## Calculated density and lattice parameter a of crystals of space group Pc that contain phosphorus

The table lists the density and lattice parameter a of 6 crystals of space group Pc that contain phosphorus, calculated with PBE in GPAW. The mean atomic mass is simply worked out from the formula, not obtained from the calculations.

<table>
<tr><th>crystal</th><th>mean atomic mass (u)</th><th>density (g/cm³)</th><th>a (Å)</th></tr>
<tr><td>TaNbP2</td><td>84</td><td>8.7</td><td>4.7273</td></tr>
<tr><td>Ta2AsP</td><td>117</td><td>11.6</td><td>4.8168</td></tr>
<tr><td>Nb2AsP</td><td>73</td><td>7.2</td><td>4.8213</td></tr>
<tr><td>TaNbAsP</td><td>95</td><td>9.4</td><td>4.8260</td></tr>
<tr><td>Al4As3P</td><td>45</td><td>3.3</td><td>6.9506</td></tr>
<tr><td>Ga4As3P</td><td>67</td><td>4.8</td><td>6.9879</td></tr>
</table>

As a tendency, a higher density goes with a smaller lattice parameter a. A few crystals may depart from it. Not every pair follows the tendency. Ta2AsP has the higher density (11.6 g/cm³, compared with 8.7 g/cm³ for TaNbP2), yet its lattice parameter a is larger (4.8168 Å, compared with 4.7273 Å). If we take only the 3 crystals that contain tantalum, the mean lattice parameter a is 4.7900 Å. The crystals outside this group give a mean of 6.2533 Å. With 6.9879 Å, the lattice parameter a of Ga4As3P is the largest in the table. The lattice parameter a of TaNbP2, 4.7273 Å, is the smallest.